Crystals of space group C2/m, calculated effective hole mass and volume per atom

Below are 9 crystals of space group C2/m with their effective hole mass and volume per atom. All values were calculated with rev-vdW-DF2 using VASP.

<table>
<tr><th>crystal</th><th>hole mass (mₑ)</th><th>volume per atom (Å³)</th></tr>
<tr><td>PtSn2S6</td><td>0.54</td><td>21.53</td></tr>
<tr><td>Zr2TiS6</td><td>0.63</td><td>21.24</td></tr>
<tr><td>GaSe</td><td>0.29</td><td>24.89</td></tr>
<tr><td>W2Se3S</td><td>0.88</td><td>20.00</td></tr>
<tr><td>InSe</td><td>0.24</td><td>26.70</td></tr>
<tr><td>Ge2OF2</td><td>0.89</td><td>16.23</td></tr>
<tr><td>BiI</td><td>0.51</td><td>40.20</td></tr>
<tr><td>AlSe</td><td>0.41</td><td>25.74</td></tr>
<tr><td>Sb2S2O</td><td>1.17</td><td>21.83</td></tr>
</table>

Crystals with a larger volume per atom mostly have a smaller effective hole mass. Compare BiI with GaSe: volume per atom 40.20 Å³ against 24.89 Å³, effective hole mass 0.51 mₑ against 0.29 mₑ. The volume per atom of BiI is larger, yet its effective hole mass is larger.

The mean effective hole mass is 0.80 mₑ among the 4 crystals that contain sulfur and 0.47 mₑ among the rest. In the series AlSe 0.41 mₑ, GaSe 0.29 mₑ, InSe 0.24 mₑ, the effective hole mass decreases at every step down the group. Nearly equal volume per atom does not mean nearly equal effective hole mass. For PtSn2S6 and Sb2S2O the volume per atom is 21.53 Å³ and 21.83 Å³, the effective hole mass 0.54 mₑ and 1.17 mₑ.